The following table contains the calculated surface energy and mean nearest-neighbour distance for 9 films with (100) faces. All values were obtained with PBEsol in VASP.

```
crystal,crystal structure,film,surface energy (J/m²),mean nearest-neighbour distance (Å)
CoNiB2(100),Pmn2_1,5.9 Å,3.2,1.91
Fe3Ni2Pt(100),C2/m,7.7 Å,2.6,2.42
PtRuRe2Si2(100),Pmn2_1,3.9 Å,2.4,2.39
GaRu2P(100),P2_1,9.4 Å,2.3,2.33
RuO2(100),P4_2/mnm,6.7 Å,1.7,1.91
NiCu2Sn(100),Pmn2_1,8.5 Å,1.3,2.55
Au3Bi(100),Pmmn,6.8 Å,0.9,2.79
Al5Sb3As2(100),I-4m2,6.3 Å,0.7,2.55
CuAgO(100),P4_322,4.4 Å,0.7,1.90
```

Within this table, the surface energy could not be predicted from the mean nearest-neighbour distance. Although the mean nearest-neighbour distance of CoNiB2(100) (1.91 Å) was close to that of CuAgO(100) (1.90 Å), the surface energy differed markedly, at 3.2 J/m² against 0.7 J/m².